Values of density of states near the Fermi level and Fermi velocity in crystals of space group Cmmm

Calculations with revTPSS in VASP supplied the density of states near the Fermi level and Fermi velocity of the 11 crystals of space group Cmmm shown in the table. A relaxation with PBEsol preceded these calculations and supplied the crystal structures. The column for mean atomic mass reflects only the formula of each crystal, not any calculated property.

| crystal | mean atomic mass (u) | DOS within 0.2 eV of the Fermi level (states/eV per atom) | mean Fermi velocity (×10⁵ m/s) |
|---|---|---|---|
| InCo2Ni | 73 | 1.3 | 2.1 |
| Co2NiCu | 60 | 1.0 | 2.9 |
| Co2NiRu | 69 | 1.3 | 2.9 |
| V2GeO | 48 | 0.7 | 3.1 |
| FeCo3 | 58 | 0.9 | 3.4 |
| Co2NiPt | 93 | 0.9 | 3.6 |
| Co2NiPd | 71 | 0.9 | 3.6 |
| TiNbMo2 | 83 | 1.0 | 4.1 |
| CoAg | 83 | 0.8 | 4.2 |
| NbWMo2 | 117 | 0.4 | 7.5 |
| NbW3 | 161 | 0.4 | 7.5 |

Averaged over the 3 crystals that contain niobium, the Fermi velocity is 6.4 ×10⁵ m/s, compared with 3.2 ×10⁵ m/s for the remaining entries. A higher Fermi velocity tends to go with a lower density of states near the Fermi level, although not in every case. Take TiNbMo2 and V2GeO. The Fermi velocity of TiNbMo2 is higher, 4.1 ×10⁵ m/s against 3.1 ×10⁵ m/s, but its density of states near the Fermi level, 1.0 states/eV per atom, is higher than that of V2GeO, 0.7 states/eV per atom.